Calculated maximum gap near the Fermi level and maximum atomic spin moment of point defects in crystals that contain oxygen

For 18 point defects in crystals that contain oxygen, the maximum gap near the Fermi level and maximum atomic spin moment were calculated with PBE+D3(BJ) in GPAW and are given in the table. The geometries used here come from an earlier relaxation with PBE.

```json
[
  {"crystal": "RbBe2BO3F2", "crystal structure": "R32", "defect": "B vacancy, cell of 35 atoms", "max. gap near the Fermi level (eV)": 4.601, "max. spin moment of an atom (μB)": 0.514},
  {"crystal": "SnO2", "crystal structure": "P4_2/mnm", "defect": "Sn vacancy, cell of 23 atoms", "max. gap near the Fermi level (eV)": 0.907, "max. spin moment of an atom (μB)": 0.406},
  {"crystal": "ZnCO3", "crystal structure": "R-3c", "defect": "Sb-doped, cell of 40 atoms", "max. gap near the Fermi level (eV)": 3.028, "max. spin moment of an atom (μB)": 0.304},
  {"crystal": "SiCO4", "crystal structure": "C222_1", "defect": "6.25% N", "max. gap near the Fermi level (eV)": 4.871, "max. spin moment of an atom (μB)": 0.294},
  {"crystal": "GeO2", "crystal structure": "Pa-3", "defect": "Ge vacancy, cell of 23 atoms", "max. gap near the Fermi level (eV)": 0.921, "max. spin moment of an atom (μB)": 0.255},
  {"crystal": "Ca4ZnO5", "crystal structure": "I4/m", "defect": "8.33% Ga", "max. gap near the Fermi level (eV)": 1.647, "max. spin moment of an atom (μB)": 0.231},
  {"crystal": "MgZnO2", "crystal structure": "R3m", "defect": "Mg vacancy, cell of 27 atoms", "max. gap near the Fermi level (eV)": 1.851, "max. spin moment of an atom (μB)": 0.220},
  {"crystal": "ZnGa2O4", "crystal structure": "spinel", "defect": "6.25% N", "max. gap near the Fermi level (eV)": 1.592, "max. spin moment of an atom (μB)": 0.215},
  {"crystal": "AlGaO3", "crystal structure": "R32", "defect": "Pb-doped, cell of 40 atoms", "max. gap near the Fermi level (eV)": 1.705, "max. spin moment of an atom (μB)": 0.213},
  {"crystal": "AlInO3", "crystal structure": "P6_3/mmc", "defect": "In vacancy, cell of 29 atoms", "max. gap near the Fermi level (eV)": 2.159, "max. spin moment of an atom (μB)": 0.200},
  {"crystal": "NaAgN2O4", "crystal structure": "Cm", "defect": "25% C", "max. gap near the Fermi level (eV)": 0.839, "max. spin moment of an atom (μB)": 0.174},
  {"crystal": "CsLiH4SO5", "crystal structure": "Cm", "defect": "H vacancy (site 2 of 3), cell of 23 atoms", "max. gap near the Fermi level (eV)": 4.242, "max. spin moment of an atom (μB)": 0.161},
  {"crystal": "Li6ZnO4", "crystal structure": "P4_2/nmc", "defect": "H interstitial, cell of 45 atoms", "max. gap near the Fermi level (eV)": 2.804, "max. spin moment of an atom (μB)": 0.158},
  {"crystal": "BaLaGaO4", "crystal structure": "P2_12_12_1", "defect": "Cd-doped, cell of 28 atoms", "max. gap near the Fermi level (eV)": 3.081, "max. spin moment of an atom (μB)": 0.158},
  {"crystal": "GaInCu2O4", "crystal structure": "P-3m1", "defect": "Cu vacancy, cell of 31 atoms", "max. gap near the Fermi level (eV)": 0.628, "max. spin moment of an atom (μB)": 0.139},
  {"crystal": "SiGeO4", "crystal structure": "P2_1", "defect": "Ga-doped, cell of 24 atoms", "max. gap near the Fermi level (eV)": 3.742, "max. spin moment of an atom (μB)": 0.126},
  {"crystal": "NaLiO", "crystal structure": "P6_3/mmc", "defect": "Na vacancy, cell of 23 atoms", "max. gap near the Fermi level (eV)": 2.972, "max. spin moment of an atom (μB)": 0.115},
  {"crystal": "BaBe3O4", "crystal structure": "P-62c", "defect": "Cl-doped, cell of 64 atoms", "max. gap near the Fermi level (eV)": 3.395, "max. spin moment of an atom (μB)": 0.032}
]
```

Sorting by the maximum atomic spin moment gives no clear order in the maximum gap near the Fermi level.